**Crystals that contain iron compared by density, Debye temperature and Poisson's ratio**

We calculated the density, Debye temperature and Poisson's ratio of 10 crystals that contain iron with EAM in LAMMPS, and the results are listed below.

| crystal | density (g/cm³) | elastic Debye temperature (K) | Poisson's ratio |
|---|---|---|---|
| Fe2NiPt5 (I4/mmm) | 17.8 | 276.60 | 0.371 |
| FePd6Pt (Cmcm) | 12.9 | 297.90 | 0.362 |
| Fe3Co2Pt (P-3m1) | 11.6 | 390.45 | 0.343 |
| Fe3Ni2Pt (C2/m) | 11.5 | 298.30 | 0.369 |
| Fe2NiCu4Pt (Amm2) | 11.0 | 309.96 | 0.343 |
| Fe6PdPt (P4/mmm) | 10.7 | 291.92 | 0.366 |
| Fe7Pt (Im-3m) | 10.6 | 425.34 | 0.314 |
| Fe7Co5Ni2 (P2/m) | 8.3 | 399.30 | 0.341 |
| Fe14CoPd (Pm-3m) | 8.3 | 444.77 | 0.309 |
| Fe5Co2 (Fmmm) | 8.2 | 441.10 | 0.321 |

Of all the crystals in the table, Fe14CoPd has the highest Debye temperature at 444.77 K, while Fe2NiPt5 has the lowest Debye temperature at 276.60 K. On the whole, crystals with a higher Debye temperature have a lower Poisson's ratio, though not every pair follows this. Not every crystal fits, though. Fe3Ni2Pt has a higher Debye temperature than FePd6Pt (298.30 K against 297.90 K), yet a higher Poisson's ratio (0.369 against 0.362). On average, the Debye temperature is 418.90 K for the 4 crystals that contain cobalt and 316.67 K for the rest.